### Lattice parameter a, minimum direct gap and density for a set of crystals of space group Pn-3m

Values of lattice parameter a, minimum direct gap and density for 9 crystals of space group Pn-3m are given below. They were calculated with VASP at the HSE06 level. Mean atomic mass comes from the chemical formula, not from the calculations.

\begin{tabular}{lrrrr}
\hline
crystal & a (Å) & minimum direct gap (eV) & mean atomic mass (u) & density (g/cm³) \\
\hline
SiC2N4 & 6.6355 & 5.586 & 15.4 & 1.2 \\
Na2Se & 6.2554 & 2.278 & 41.7 & 1.7 \\
Li2Se & 5.4874 & 3.679 & 31.0 & 1.9 \\
Cu2S & 4.9668 & 2.817 & 53.1 & 4.3 \\
Cu2Se & 5.2499 & 2.853 & 68.7 & 4.7 \\
Ag2Se & 5.6989 & 2.419 & 98.2 & 5.3 \\
Cu2O & 4.2912 & 2.000 & 47.7 & 6.0 \\
Au2Se & 5.5642 & 2.737 & 157.6 & 9.1 \\
Au2S & 5.3039 & 3.009 & 142.0 & 9.5 \\
\hline
\end{tabular}

For Au2S the density is 9.5 g/cm³, the highest value here. For SiC2N4 it is 1.2 g/cm³, the lowest value. In most cases, the crystal with the higher mean atomic mass also has the higher density. Cu2Se and Cu2O go against this tendency. Cu2Se has the higher mean atomic mass of the two (68.7 u against 47.7 u). Yet its density is lower: 4.7 g/cm³ against 6.0 g/cm³. The volume per atom of Cu2Se is 24.1 Å³, against 13.2 Å³ for Cu2O. This explains why Cu2Se is less dense despite its heavier atoms. Density is mean atomic mass over volume per atom. Consider Cu2Se 4.7 g/cm³, Ag2Se 5.3 g/cm³, Au2Se 9.1 g/cm³. Only one element differs, moving down a group, and the density rises throughout.